Here are 8 crystals of three elements. The density, minimum direct gap, volume per atom and elastic constant C33 in each row come from r2SCAN+D4 calculations run in VASP.

```
crystal,density (g/cm³),minimum direct gap (eV),volume per atom (Å³),C33 (GPa)
K4SeS (R-3m),2.1,2.65,35.48,31
K2IBr (P4/mmm),3.4,4.17,34.95,41
Mg4Te3Se (P3m1),3.7,2.66,31.40,66
GaAlAs2 (P3m1),4.5,1.25,22.57,173
GaAlSb2 (P3m1),4.9,0.54,28.87,124
CdH2O2 (P-3m1),5.0,2.63,9.79,63
MgHgSe2 (P3m1),5.8,0.69,27.61,81
MgHgTe2 (P3m1),5.8,0.64,34.24,67
```

The elastic constant C33 ranges from 31 GPa for K4SeS up to 173 GPa for GaAlAs2. Crystals with a higher elastic constant C33 mostly have a smaller minimum direct gap. MgHgTe2 and GaAlAs2 are one counterexample. The elastic constant C33 of GaAlAs2 (173 GPa) is higher than that of MgHgTe2 (67 GPa), but the minimum direct gap of GaAlAs2 (1.25 eV) is larger than that of MgHgTe2 (0.64 eV). Mg4Te3Se and MgHgTe2 have nearly the same elastic constant C33, 66 GPa and 67 GPa, but clearly different minimum direct gaps: 2.66 eV against 0.64 eV.